For 14 point defects in crystals that contain cadmium, the distance to the site's neighbours, change in volume per atom and maximum gap near the Fermi level were calculated with PBEsol, using GPAW 26.7.0. The values are given in the table below.

| crystal | crystal structure | defect | mean distance to neighbours (Å) | change in volume (%) | max. gap near the Fermi level (eV) |
|---|---|---|---|---|---|
| AlInCdO4 | R3m | Cl-doped, cell of 28 atoms | 2.42 | 3.961 | 0.87 |
| CdGeP2 | I-42d | 25% In | 2.56 | 2.119 | 0.45 |
| MgCdO2 | P-4m2 | In-doped, cell of 32 atoms | 2.09 | 2.071 | 0.75 |
| CdS | Imm2 | 25% As, +0.75% biaxial strain in the (110) plane | 2.57 | 1.620 | 0.68 |
| MgZnCd2Te4 | I-4 | 25% Bi | 2.80 | 1.362 | 0.55 |
| ZnCd3Se4 | P-43m | Sb-doped, cell of 32 atoms | 2.68 | 1.147 | 0.34 |
| ZnCdTe2 | R3m | 14.3% Al | 2.65 | 0.079 | 0.84 |
| ZnCd5Se6 | R3 | Al-doped, cell of 24 atoms | 2.45 | -0.058 | 0.50 |
| Ba3CdF8 | Pm | La-doped, cell of 24 atoms | 2.51 | -0.089 | 4.07 |
| Ga2CdSe4 | I-4 | Au-doped, cell of 35 atoms | 2.56 | -0.471 | 0.95 |
| CdZnS2 | P3m1 | Ag-doped, cell of 36 atoms | 2.45 | -0.784 | 1.15 |
| MgCdTe2 | R3m | As-doped, +0.75% biaxial strain in the (0001) plane, cell of 28 atoms | 2.59 | -0.839 | 1.08 |
| CdP2 | I4_122 | Al-doped, cell of 24 atoms | 2.48 | -1.278 | 0.48 |
| CdTe | zinc blende | S-doped, cell of 32 atoms | 2.56 | -1.905 | 0.64 |

The smallest maximum gap near the Fermi level is obtained for Sb-doped ZnCd3Se4, with 0.34 eV, and the largest for La-doped Ba3CdF8, with 4.07 eV. No clear relation between the distance to the site's neighbours and the maximum gap near the Fermi level is seen in this table.